The table holds calculated density, mean nearest-neighbour distance and formation energy of 16 crystals that contain indium. Method: PET-OMAD-S. Program: UPET. The mean atomic mass comes from the formula, not from the calculations.

```
crystal,density (g/cm³),mean nearest-neighbour distance (Å),formation energy (eV/atom),mean atomic mass (u)
LiInB2C2 (Imm2),4.0,1.8433,0.02,27.9
Be3In (P-6m2),4.5,2.3792,0.63,35.5
Y2AlInN4 (P2/m),6.3,2.2441,-1.11,47.0
Al2In3P5 (R3m),3.9,2.4334,-0.33,55.3
LiIn (Fd-3m),5.2,2.9353,-0.31,60.9
Al3Ga3InAs7 (Cm),4.7,2.4647,-0.34,66.4
MgIn2 (Cmmm),5.9,3.0141,-0.05,84.6
Al3InSb4 (Pmm2),4.7,2.6809,-0.10,85.4
GaIn4As5 (Imm2),5.5,2.5648,-0.21,90.4
In2Cu3Bi (Amm2),9.2,2.6329,0.15,104.9
KIn6Ag4 (P-6m2),7.6,2.8960,-0.10,105.4
Ga3InTl4Se8 (P-42m),7.1,2.6567,-0.52,110.8
In7Sb5As2 (R3m),5.7,2.7460,-0.09,111.6
In3Ag3SnSb (Pmm2),8.3,2.8880,0.07,113.6
Cs2InAgI6 (P4/mmm),5.1,3.1204,-0.98,125.0
In7Au4Sb (Amm2),10.1,2.8239,-0.21,142.8
```

- The mean nearest-neighbour distance is largest for Cs2InAgI6 (3.1204 Å) and smallest for LiInB2C2 (1.8433 Å).
- Where the mean atomic mass is higher, the mean nearest-neighbour distance is mostly larger too.
- Ga3InTl4Se8 does not follow this. Its mean atomic mass is higher than that of LiIn, 110.8 u against 60.9 u. Yet its mean nearest-neighbour distance is smaller: 2.6567 Å against 2.9353 Å.